The transverse speed of sound, bulk modulus and lattice parameter a of crystals of space group Imm2

This section treats 14 crystals of space group Imm2. The table gives their transverse speed of sound, bulk modulus and lattice parameter a, each computed with Stillinger-Weber in LAMMPS 22 Jul 2025. Whether every crystal considered here can be made lies beyond what such calculations show. A few exist only on paper.

```
crystal,transverse speed of sound (km/s),bulk modulus (GPa),a (Å)
Zn7SeS6,2.47,80.0,3.86
Zn3Hg2SeS4,1.97,74.4,3.96
ZnHg2TeS2,1.86,66.0,4.20
Zn4CdTeSe4,2.26,65.3,4.10
Zn3Hg2Se5,1.87,59.5,4.11
Hg5TeSeS3,1.55,57.4,4.23
CdHg2Se2S,1.85,56.0,4.22
Hg5TeSe2S2,1.51,54.1,4.27
Cd4HgSe5,2.13,53.1,4.28
Cd3TeSeS,2.23,50.4,4.30
Hg5TeSe4,1.46,49.2,4.35
Cd4HgTe4S,1.81,46.6,4.50
ZnHg2Te3,1.47,45.3,4.47
CdHg4Te5,1.42,42.4,4.57
```

As a rule, though not without exception, the crystals with the higher bulk modulus show the smaller lattice parameter a. One exception concerns ZnHg2TeS2 and Zn4CdTeSe4: ZnHg2TeS2 has the higher bulk modulus, 66.0 GPa compared with 65.3 GPa, but its lattice parameter a, 4.20 Å, is larger than the 4.10 Å of Zn4CdTeSe4. For the lattice parameter a, CdHg4Te5 marks the upper end of the table at 4.57 Å, and Zn7SeS6 marks the lower end at 3.86 Å. Averaged over the 10 crystals that contain selenium, the lattice parameter a is 4.17 Å. For the rest of the table it is 4.44 Å.